Worked example: mean nearest-neighbour distance and density of states near the Fermi level for sheets that contain gallium

Each row of the table is one of 7 sheets that contain gallium. The columns give mean nearest-neighbour distance and density of states near the Fermi level, calculated with PBEsol and the program SIESTA.

```
crystal     mean nearest-neighbour distance (Å)  DOS within 0.2 eV of the Fermi level (states/eV per atom)
Ga2Hg2Se3S                                2.532                                                        0.5
Ga2Cu2Se3S                                2.371                                                        0.1
GaAuTeSe                                  2.543                                                        0.6
Ga2Au2TeS3                                2.375                                                        0.2
NaGaTeSe                                  2.751                                                        1.1
Ga2TeSe2                                  2.632                                                        0.3
GaCuTeSe                                  2.435                                                        0.6
```

Compare any two crystals in the table. In most cases, the one with the higher density of states near the Fermi level also has the larger mean nearest-neighbour distance. An example against the trend is GaCuTeSe compared with Ga2TeSe2. With 0.6 states/eV per atom against 0.3 states/eV per atom, GaCuTeSe has the higher density of states near the Fermi level. Its mean nearest-neighbour distance, however, is smaller: 2.435 Å against 2.632 Å. Consider only the 3 crystals that contain sulfur. Their mean density of states near the Fermi level comes to 0.3 states/eV per atom. The remaining crystals give a mean of 0.7 states/eV per atom. Look at the column for the density of states near the Fermi level. Its largest entry, 1.1 states/eV per atom, is that of NaGaTeSe. Its smallest entry, 0.1 states/eV per atom, is that of Ga2Cu2Se3S.